The volume per atom and formation energy of crystals that contain niobium

The following data cover 9 crystals that contain niobium. Their volume per atom and formation energy were calculated with PBE, using VASP. The mean atomic mass requires no calculation, being determined by the formula.

| crystal | structure | volume per atom (Å³) | formation energy (eV/atom) | mean atomic mass (u) |
|---|---|---|---|---|
| Nb2Cu | P4/mmm | 18.2 | 0.63 | 83 |
| NbMo3 | P4/mmm | 16.3 | -0.08 | 95 |
| NbV2 | P-3m1 | 15.5 | 0.33 | 65 |
| Ta4Nb2Ni7 | R-3m | 13.9 | -0.26 | 102 |
| NbV2Si6 | C2/m | 13.5 | -0.41 | 40 |
| Nb8Al2C3N3 | P-3m1 | 12.8 | -0.75 | 55 |
| Ta5NbC2N4 | Cm | 11.8 | -0.90 | 90 |
| Zr4HfTaNbN7 | Cm | 11.7 | -1.54 | 65 |
| ZrNb4C2N3 | R-3m | 11.3 | -0.92 | 53 |

At 0.63 eV/atom, the formation energy of Nb2Cu is the highest in the table. The formation energy of Zr4HfTaNbN7, at -1.54 eV/atom, is the lowest. Where the formation energy is higher, the volume per atom is generally larger too. Compare NbV2 with NbMo3: the formation energy is 0.33 eV/atom for NbV2 and -0.08 eV/atom for NbMo3, so higher for NbV2, whereas the volume per atom of NbV2, 15.5 Å³, is smaller than that of NbMo3, 16.3 Å³. The 4 crystals that contain nitrogen have a mean formation energy of -1.03 eV/atom, against 0.04 eV/atom for the rest.